# Calculated values of volume per atom and density for elemental crystals

The table below lists the volume per atom and density of 7 elemental crystals, as they were calculated with PBEsol+SOC in VASP 6.6.1.

<table>
<tr><th>crystal</th><th>structure</th><th>volume per atom (Å³)</th><th>density (g/cm³)</th></tr>
<tr><td>Ba</td><td>bcc</td><td>58.1</td><td>3.925</td></tr>
<tr><td>As</td><td>Cmce</td><td>22.4</td><td>5.546</td></tr>
<tr><td>Ga</td><td>C2/c</td><td>18.1</td><td>6.404</td></tr>
<tr><td>Te</td><td>R-3m</td><td>31.4</td><td>6.746</td></tr>
<tr><td>Sb</td><td>R-3m</td><td>29.8</td><td>6.780</td></tr>
<tr><td>In</td><td>I4/mmm</td><td>25.5</td><td>7.476</td></tr>
<tr><td>Bi</td><td>R-3m</td><td>35.4</td><td>9.807</td></tr>
</table>

Across these crystals, the volume per atom did not follow the density in any recognisable way. The density of a crystal is its mean atomic mass divided by its volume per atom. With the mass in u and the volume in Å³, the quotient was multiplied by 1.6605 to express it in g/cm³. The values of the density spanned the range between Ba, with 3.925 g/cm³, and Bi, with 9.807 g/cm³.